**Crystals that contain oxygen and their volume per atom and density**

The following table gives the volume per atom and density of 12 crystals that contain oxygen, as calculated with PBE in the unnamed code. The column for the mean atomic mass was determined by the formula of each compound, not by the calculations.

| crystal | volume per atom (Å³) | mean atomic mass (u) | density (g/cm³) |
|---|---|---|---|
| Hf2O (Pbcn) | 15.5 | 124.33 | 13.29 |
| PbO (P-3m1) | 18.0 | 111.60 | 10.29 |
| La3O2 (I4/mmm) | 42.4 | 89.75 | 3.52 |
| Al2W2O (P6/mmm) | 19.9 | 87.53 | 7.32 |
| TaBi2O5 (Cmcm) | 16.7 | 84.86 | 8.42 |
| La2O3 (P321) | 23.1 | 65.16 | 4.68 |
| MgCd5O6 (P4/mmm) | 13.0 | 56.86 | 7.25 |
| Si2As2O (P6/mmm) | 17.0 | 44.40 | 4.33 |
| AlZnInO4 (R3m) | 11.6 | 38.74 | 5.55 |
| MgZn3O4 (Cmmm) | 10.0 | 35.56 | 5.89 |
| SiGe3O8 (P-4) | 16.3 | 31.16 | 3.18 |
| AlO2 (P4/mmm) | 9.3 | 19.66 | 3.52 |

The highest density in the table was found for Hf2O (13.29 g/cm³), the lowest for SiGe3O8 (3.18 g/cm³). In most cases, a higher mean atomic mass was accompanied by a higher density. This did not hold for La3O2 and MgZn3O4. The mean atomic mass of La3O2, 89.75 u, exceeded that of MgZn3O4, 35.56 u, but the density of La3O2 was lower, at 3.52 g/cm³ against 5.89 g/cm³. Although its atoms were heavier, La3O2 was the less dense of the two because they took up more room, with a volume per atom of 42.4 Å³ against 10.0 Å³ for MgZn3O4.